Crystals that contain germanium, calculated effective electron mass and density

Below are effective electron mass and density of 10 crystals that contain germanium, all computed with rev-vdW-DF2 in Quantum ESPRESSO.

```
crystal     structure  electron mass (mₑ)  density (g/cm³)
Ge3SnBr8        P-6m2                1.07            4.115
Y2Ge2Te5        P-3m1                0.20            5.739
Ge2BiSbTe5       P3m1                0.10            6.712
GeSeS          P2_1/c                0.55            3.921
Ge4TeSeS2          Pm                0.31            4.953
GePbSeS            Pm                0.36            6.396
Ge2TeSe        P2_1/m                0.22            5.711
GeS              Cmcm                0.27            4.312
GeSnO2         Pmc2_1                0.40            5.297
Ge4Se3S            Pm                0.24            5.085
```

A higher density tends to go with a smaller effective electron mass. Against this tendency, the density of GePbSeS exceeds that of Ge4Se3S (6.396 g/cm³ against 5.085 g/cm³), while its effective electron mass is larger: 0.36 mₑ against 0.24 mₑ. Another exception: GeSnO2 has a higher density than GeS (5.297 g/cm³ against 4.312 g/cm³) and still a larger effective electron mass (0.40 mₑ against 0.27 mₑ). Of all entries, Ge2BiSbTe5 has the highest density (6.712 g/cm³) and GeSeS the lowest (3.921 g/cm³). Averaged over the 4 crystals that contain tellurium, the density is 5.779 g/cm³. Over the remaining crystals it is 4.854 g/cm³.